For 11 films that contain oxygen, the mean nearest-neighbour distance and minimum direct gap were calculated with PBEsol using VASP. The results are given below.

| crystal | crystal structure | film | mean nearest-neighbour distance (Å) | minimum direct gap (eV) |
|---|---|---|---|---|
| Al2Ge2O7(001) | C2/c | 13.7 Å | 1.7475 | 3.38 |
| ZnSiO3(100) | C2/m | 17.6 Å | 1.8004 | 1.48 |
| In2O3(0001) | – | 10 Å, In at the surface | 2.0826 | 1.41 |
| MgHgO2(11-20) | P3m1 | 5.1 Å | 1.9541 | 1.68 |
| Sr2TiO4(001) | I4/mmm | 6.3 Å | 2.1482 | 2.01 |
| Sr2HfSnO6(100) | I4/m | 11.4 Å | 2.1138 | 2.75 |
| TiO2(10-11) | P6_222 | 7.8 Å | 1.8077 | 3.55 |
| Sc2O3(0001) | P-3m1 | 11.1 Å | 2.1053 | 3.97 |
| ZrHf2O6(010) | – | 8 Å, Zr at the surface | 2.0110 | 2.06 |
| SrSnO2(010) | P2_1/m | 8.9 Å | 2.1375 | 2.14 |
| Li2TaNbO6(010) | Amm2 | 9.8 Å | 1.8839 | 3.08 |

The minimum direct gap and the mean nearest-neighbour distance show no clear relation in this table.